Crystals of space group I4/mmm compared by Debye temperature and elastic constant C13

What this table holds is the Debye temperature and elastic constant C13 of 10 crystals of space group I4/mmm. None of it is measured: every value comes from MACE-MPA-0 calculations run in MACE.

```
crystal    elastic Debye temperature (K)  C13 (GPa)
LiAu8                                151        110
ZrPt8                                263        205
Zn3N2                                336         79
Hf2W3N5                              351        179
Fe2Co3Pt2                            372        164
V7Ir                                 398        153
MnNi4Cu3                             433        133
Hf2Mo3N5                             445        174
Co4Rh                                481        181
ThAl8Fe4                             484         57
```

In this table the Debye temperature and the elastic constant C13 don't show any clear relation to each other. The Debye temperature of Co4Rh is 481 K and that of ThAl8Fe4 is 484 K, about the same. Their elastic constants C13, though, come out quite different: 181 GPa and 57 GPa.